**A comparison of point defects in crystals that contain phosphorus by distance to the site's neighbours and change in volume per atom**

My calculations with PET-MAD-S 1.6 in UPET gave the distance to the site's neighbours and change in volume per atom of the 21 point defects in crystals that contain phosphorus shown in the table.

```
crystal      crystal structure                      defect  mean distance to neighbours (Å)  change in volume (%)
In2Pd3PCl                  R3m   N-doped, cell of 28 atoms                           2.0092                  -1.4
InBP2                      R3m  Si-doped, cell of 28 atoms                           1.9580                  -1.1
Al6Sb3As2P                P31m  Zn-doped, cell of 36 atoms                           2.5405                  -0.4
Nb2Cd3P4                 P-43m  Mg-doped, cell of 36 atoms                           2.5128                  -0.2
LiZrSiP                 P4/nmm  Zn-doped, cell of 32 atoms                           2.5145                  -0.1
AlIn2AsP2                 P3m1   S-doped, cell of 24 atoms                           2.5814                   0.1
Al3Ga2P5                  Imm2  Zn-doped, cell of 30 atoms                           2.3652                   0.1
Al3In2As3P2                R3m   S-doped, cell of 30 atoms                           2.5132                   0.2
GaInSbP                   P3m1                    11.1% Sn                           2.6955                   0.6
TaNbP2                      Cm  As-doped, cell of 24 atoms                           2.5902                   0.8
Ga2In2AsP3                 R3m  Pb-doped, cell of 32 atoms                           2.6096                   1.0
In5As3P2                  Imm2  Pb-doped, cell of 30 atoms                           2.6984                   1.1
Zn3Cu3P4                 P-43m                       25% S                           2.4316                   1.1
GaIn2P3                   P3m1                    16.7% Ge                           2.6472                   1.6
Al2Ga3As2P3                 Cm                      25% Mg                           2.5163                   1.7
Al2Ga4PN5                 P3m1  Sn-doped, cell of 48 atoms                           2.0701                   1.7
AlGaSbP                   P3m1  Pb-doped, cell of 36 atoms                           2.7612                   1.9
Zn2PN3                  Cmc2_1                    8.33% Sb                           1.9559                   2.0
CaCuP                 P6_3/mmc  Mg-doped, cell of 24 atoms                           2.4254                   2.7
LiPF6                      R-3  Sb-doped, cell of 32 atoms                           1.8950                   5.2
GaTlAsP                    R3m                      25% Pb                           2.6991                   5.4
```

The change in volume per atom ranges from -1.4 % for N-doped In2Pd3PCl to 5.4 % for GaTlAsP with 25% Pb. As far as this table shows, the change in volume per atom does not follow the distance to the site's neighbours in any obvious way. I found that Si-doped InBP2 and Zn2PN3 with 8.33% Sb are very close in distance to the site's neighbours, with 1.9580 Å and 1.9559 Å, while the change in volume per atom is -1.1 % for the first and 2.0 % for the second.